# Point defects in crystals that contain boron: outward shift of the neighbours, density of states near the Fermi level and maximum shift of a host atom

We calculated the outward shift of the neighbours, density of states near the Fermi level and maximum shift of a host atom for 12 point defects in crystals that contain boron, using r2SCAN in VASP, and collected the results in the table that follows.

| crystal | crystal structure | defect | mean outward shift of neighbours (Å) | DOS within 0.4 eV of the Fermi level (states/eV per atom) | max. shift of a host atom (Å) |
|---|---|---|---|---|---|
| AlPd6BBi | P-6 | Pd vacancy (10-fold site), cell of 26 atoms | 0.3 | 0.336 | 0.307 |
| Sc2BC2 | I4/mmm | Sc vacancy, cell of 24 atoms | 0.1 | 0.323 | 0.284 |
| ZrNb3B8 | P6/mmm | Zr-on-Nb antisite, cell of 24 atoms | 0.0 | 0.269 | 0.018 |
| RuReB4 | P-6m2 | B vacancy (site 2 of 2), cell of 23 atoms | 0.0 | 0.259 | 0.040 |
| Fe2B | I4/mcm | Fe vacancy, cell of 23 atoms | 0.0 | 0.453 | 0.117 |
| MoB2 | R-3m | Mo vacancy, cell of 23 atoms | 0.0 | 0.281 | 0.077 |
| CrB | Cmcm | Cr vacancy, cell of 23 atoms | 0.0 | 0.588 | 0.049 |
| NaPt3B | P6/mmm | Na vacancy (14-fold site), cell of 29 atoms | −0.1 | 0.282 | 0.439 |
| WB2 | P6_3/mmc | B vacancy (site 2 of 3), cell of 47 atoms | −0.1 | 0.267 | 0.054 |
| ThB6 | Pm-3m | B vacancy, cell of 27 atoms | −0.1 | 0.170 | 0.072 |
| OsB2 | Pmmn | B vacancy, cell of 23 atoms | −0.1 | 0.174 | 0.090 |
| GaBSb2 | R3m | Sb vacancy (next to 3 B and 1 Ga), cell of 27 atoms | −0.8 | 0.159 | 2.909 |

The Cr vacancy in CrB comes out with the highest density of states near the Fermi level in the table, 0.588 states/eV per atom, while the Sb vacancy in GaBSb2 has the lowest, 0.159 states/eV per atom. There is a tendency here: where the outward shift of the neighbours is larger, the density of states near the Fermi level is usually higher too. Compare the B vacancy in RuReB4 with the Na vacancy in NaPt3B. The outward shift of the neighbours is larger for the B vacancy in RuReB4 (0.0 Å against −0.1 Å), but the density of states near the Fermi level of the B vacancy in RuReB4 is lower (0.259 states/eV per atom against 0.282 states/eV per atom). Likewise, if you compare the Sc vacancy in Sc2BC2 with the Cr vacancy in CrB, you find that the outward shift of the neighbours of the Sc vacancy in Sc2BC2 is larger, at 0.1 Å versus 0.0 Å, but the density of states near the Fermi level of the Sc vacancy in Sc2BC2 (0.323 states/eV per atom) is lower than that of the Cr vacancy in CrB (0.588 states/eV per atom).